In this exercise we work with 13 crystals that contain indium, whose effective electron mass and band gap were computed at the LDA level in CP2K. Before these calculations, all structures were relaxed with a different method, r2SCAN+D3(BJ). Keep in mind that the mean atomic mass follows from the formula alone.

```
crystal	structure	electron mass (mₑ)	mean atomic mass (u)	band gap (eV)
InB5N6	P-62m	0.9	21.1	3.2
InB6N7	Fmm2	0.5	19.8	2.8
Ga3InS4	P3m1	0.2	56.5	1.1
In2Ge4O11	P-1	0.3	40.9	0.9
GaInS2	P6_3mc	0.1	62.2	0.8
Ga5InSe6	Cm	0.1	78.1	0.5
Ga5In3Se6S2	P3m1	0.1	76.9	0.5
GaIn3Se2S2	P3m1	0.1	79.5	0.5
In2TeSe	C2/m	0.1	109.1	0.5
Ga3In3Te4Se2	Cm	0.2	101.8	0.5
Ga3InSe4	P3m1	0.1	80.0	0.4
GaIn3Te2S2	P3m1	0.1	91.7	0.3
Ga2InTeSe2	Cm	0.1	90.0	0.3
```

As a rule, though not without exceptions, a larger band gap goes with a lower mean atomic mass in this table. In2TeSe runs against this trend. Its band gap is larger than that of Ga3InSe4 (0.5 eV against 0.4 eV), yet its mean atomic mass is higher (109.1 u against 80.0 u).

With LDA, calculated band gaps usually come out smaller than the measured values.